Volume per atom and density of crystals of space group R-3m that contain iridium: calculated values

The table lists the volume per atom and density of 19 crystals of space group R-3m that contain iridium, calculated with PET-OMat-S in UPET. Unlike the other columns, the mean atomic mass is fixed by the formula alone.

| crystal | volume per atom (Å³) | mean atomic mass (u) | density (g/cm³) |
|---|---|---|---|
| CoIr3W2 | 14.7 | 167.21 | 18.836 |
| AuIrTe2 | 27.9 | 161.10 | 9.603 |
| PdIr | 14.8 | 149.32 | 16.702 |
| Ir3Ru4 | 14.1 | 140.13 | 16.503 |
| CuIr | 13.4 | 127.88 | 15.794 |
| CrFeIr4Ge2 | 14.4 | 127.75 | 14.706 |
| CoIr | 12.9 | 125.58 | 16.155 |
| FeIr | 12.8 | 124.03 | 16.122 |
| IrRu3 | 14.0 | 123.86 | 14.708 |
| AuIrS2 | 19.6 | 113.33 | 9.582 |
| AlIr | 14.4 | 109.60 | 12.618 |
| Cu3Ir | 12.8 | 95.71 | 12.453 |
| Ni3Ir | 12.1 | 92.07 | 12.687 |
| Cu5Ir | 13.4 | 84.99 | 10.552 |
| NiIr3Si8 | 15.1 | 71.67 | 7.891 |
| Al4NiIrRu2 | 13.2 | 70.12 | 8.836 |
| Al3Ir | 15.5 | 68.29 | 7.325 |
| NiIrSi4 | 14.5 | 60.54 | 6.923 |
| Co3Ir2Si10 | 14.0 | 56.14 | 6.661 |

The density is highest for CoIr3W2, at 18.836 g/cm³, and lowest for Co3Ir2Si10, at 6.661 g/cm³. Most crystals with a higher density also show a higher mean atomic mass.

The tendency does not hold for FeIr and AuIrTe2. Although FeIr has the higher density, 16.122 g/cm³ against 9.603 g/cm³, its mean atomic mass of 124.03 u is lower than the 161.10 u of AuIrTe2. AuIrTe2 is less dense than FeIr because its atoms take up more room (27.9 Å³ against 12.8 Å³ per atom). Density is mean atomic mass over volume per atom, and the volume ratio exceeds the mass ratio. The 3 crystals that contain silicon have a mean density of 7.158 g/cm³. The others average 13.324 g/cm³.